## Crystals of space group P2/m: calculated density, volume per atom and formation energy

We calculated the density, volume per atom and formation energy of 7 crystals of space group P2/m with MACE-MPA-0 in MACE. The table gives the values. No calculation was needed for the mean atomic mass, which followed from the formula.

| crystal | density (g/cm³) | volume per atom (Å³) | mean atomic mass (u) | formation energy (eV/atom) |
|---|---|---|---|---|
| AgAuPt2 | 17.453 | 16.5 | 173.8 | -0.0206 |
| Ni7Pd | 9.286 | 11.6 | 64.7 | 0.0354 |
| Ti2FeMo | 6.960 | 14.8 | 61.9 | -0.0802 |
| Zr2HfTiO8 | 6.874 | 10.8 | 44.7 | -3.3522 |
| ScAlIn2N4 | 6.439 | 11.5 | 44.7 | -0.5666 |
| Sc2GaInN4 | 6.033 | 11.4 | 41.3 | -0.8802 |
| Sc5InN6 | 5.013 | 11.7 | 35.3 | -1.5877 |

Of the crystals in the table, Ni7Pd had the highest formation energy, at 0.0354 eV/atom, and Zr2HfTiO8 the lowest formation energy, at -3.3522 eV/atom. A higher mean atomic mass tended to go with a higher formation energy in this set. Zr2HfTiO8 did not follow this tendency. Its mean atomic mass was higher than that of Sc2GaInN4 (44.7 u against 41.3 u), yet its formation energy was lower, at -3.3522 eV/atom against -0.8802 eV/atom.

It should be kept in mind that calculations of this kind do not establish that every crystal here can be made. Some are known only on paper.